### Computed surface energy and minimum direct gap for a set of films with (001) faces

Here we look at 11 films with (001) faces. For each of them the table gives the surface energy and minimum direct gap, calculated with PBE in the unnamed plane-wave code.

```json
[
  {"crystal": "PbS(001)", "crystal structure": "rock salt", "film": "15.1 Å", "surface energy (J/m²)": 0.19, "minimum direct gap (eV)": 0.87},
  {"crystal": "In2MoO6(001)", "crystal structure": "P4_2/mnm", "film": "9.6 Å", "surface energy (J/m²)": 1.03, "minimum direct gap (eV)": 1.44},
  {"crystal": "YTaO4(001)", "crystal structure": "P2_1", "film": "5.4 Å", "surface energy (J/m²)": 1.66, "minimum direct gap (eV)": 2.61},
  {"crystal": "MgTe(001)", "crystal structure": "rock salt", "film": "14.9 Å", "surface energy (J/m²)": 0.23, "minimum direct gap (eV)": 0.88},
  {"crystal": "HfTiO4(001)", "crystal structure": "P2/c", "film": "10.3 Å", "surface energy (J/m²)": 1.04, "minimum direct gap (eV)": 2.27},
  {"crystal": "SnF2(001)", "crystal structure": "P4_12_12", "film": "15.0 Å", "surface energy (J/m²)": 0.23, "minimum direct gap (eV)": 3.43},
  {"crystal": "GeSnO4(001)", "crystal structure": "P2_1/c", "film": "7.7 Å", "surface energy (J/m²)": 1.23, "minimum direct gap (eV)": 1.23},
  {"crystal": "CO2(001)", "crystal structure": "P4_12_12", "film": "4.2 Å", "surface energy (J/m²)": -0.84, "minimum direct gap (eV)": 5.31},
  {"crystal": "KSbSe2(001)", "crystal structure": "P2/c", "film": "18.8 Å", "surface energy (J/m²)": 0.12, "minimum direct gap (eV)": 1.24},
  {"crystal": "GeO2(001)", "crystal structure": "C2/m", "film": "6.4 Å", "surface energy (J/m²)": 0.27, "minimum direct gap (eV)": 1.83},
  {"crystal": "MgGeO3(001)", "crystal structure": "C2/m", "film": "5.7 Å", "surface energy (J/m²)": 0.95, "minimum direct gap (eV)": 1.69}
]
```

Of all the crystals listed, CO2(001) has the largest minimum direct gap, at 5.31 eV. The smallest minimum direct gap belongs to PbS(001), at 0.87 eV. In this table the surface energy and the minimum direct gap show no clear relation to each other.